### Transverse speed of sound, density, band gap and shear modulus in a set of crystals of four elements

All 20 crystals of four elements in the table were run with HSE06 in the unnamed plane-wave code, and the columns give transverse speed of sound, density, band gap and shear modulus.

```
crystal        structure  transverse speed of sound (km/s)  density (g/cm³)  band gap (eV)  shear modulus (GPa)
Ca2SiGeO6          Fm-3m                              5.62            4.736            4.1                149.8
SrMnWO6             P312                              2.95            5.872            3.9                 51.0
La4TeSO4            Cmmm                              2.15            6.128            3.3                 28.4
Sc2InCu3O6          C2/m                              2.95            5.181            3.2                 45.0
ZnCdSn2O6             R3                              3.40            7.181            2.8                 82.9
Zn3Be3Te4Se2          P1                              2.53            5.215            2.7                 33.3
LiGa2AgSe4           I-4                              2.01            4.874            2.3                 19.8
LaGa2Ag3O6          C2/m                              2.39            6.881            2.3                 39.2
Ba2AlRuO6          Fm-3m                              3.88            6.806            1.9                102.3
Ca2AlRuO6          Fm-3m                              4.88            4.683            1.8                111.7
Ga2CuPSe2          I-4m2                              2.72            5.034            1.3                 37.3
MgSiSbAs      I2_12_12_1                              2.63            3.894            1.3                 27.0
Zn3SiGe2P6            C2                              3.75            3.897            1.1                 54.9
ZnSiSbAs      I2_12_12_1                              2.84            4.907            1.1                 39.6
SrCuAgGe2          I-4m2                              2.44            6.615            0.0                 39.5
LiCoIrSi           F-43m                              3.54           10.852            0.0                135.9
Zr2Ti2CuAg          P4mm                              2.63            6.792            0.0                 46.9
Zn2CdCo6Si3         Cmmm                              3.49            8.301            0.0                101.1
Ti6AlSnC2          Fm-3m                              4.12            5.211            0.0                 88.3
MnCoRhGe           F-43m                              2.89            9.148            0.0                 76.6
```

- By and large, the shear modulus is higher for crystals whose transverse speed of sound is higher.
- MgSiSbAs goes against this: its transverse speed of sound is higher than that of LaGa2Ag3O6 (2.63 km/s against 2.39 km/s), yet its shear modulus is lower, 27.0 GPa against 39.2 GPa.
- Another case that goes against the trend is Ti6AlSnC2 versus LiCoIrSi. Ti6AlSnC2 has the higher transverse speed of sound (4.12 km/s against 3.54 km/s), yet its shear modulus of 88.3 GPa is lower than the 135.9 GPa of LiCoIrSi.
- For LiGa2AgSe4 the transverse speed of sound is 2.01 km/s, the lowest in the set, whereas Ca2SiGeO6 reaches 5.62 km/s, the highest.